Crystals of space group Pm and their calculated volume per atom and density of states near the Fermi level

For 9 crystals of space group Pm, the volume per atom and density of states near the Fermi level listed here were obtained from calculations with r2SCAN, carried out in the unnamed plane-wave code. The mean atomic mass is not a result of the calculations. It follows directly from the chemical formula.

| crystal | volume per atom (Å³) | DOS within 0.2 eV of the Fermi level (states/eV per atom) | mean atomic mass (u) |
|---|---|---|---|
| CoPtSiGe | 14.004 | 0.180 | 88.68 |
| PdPt3Si4 | 14.998 | 0.225 | 100.50 |
| Si3Sn2C3 | 17.004 | 0.234 | 44.71 |
| Co2PtIrSi4 | 13.092 | 0.249 | 77.19 |
| ZrHfTi2Si4 | 16.095 | 0.255 | 59.72 |
| Ni3PtSi4 | 12.725 | 0.273 | 60.44 |
| Ni3IrSiGe3 | 13.599 | 0.283 | 76.78 |
| Ni2Pd2SiGe3 | 14.418 | 0.345 | 72.03 |
| NiAg5Sn2 | 17.712 | 0.364 | 104.43 |

Of the crystals in the table, NiAg5Sn2 has the highest density of states near the Fermi level, at 0.364 states/eV per atom, and CoPtSiGe the lowest, at 0.180 states/eV per atom. No clear relation between the volume per atom and the density of states near the Fermi level can be discerned in this table. A mean density of states near the Fermi level of 0.316 states/eV per atom is found for the 4 crystals that contain nickel, and one of 0.229 states/eV per atom for all other crystals in the table.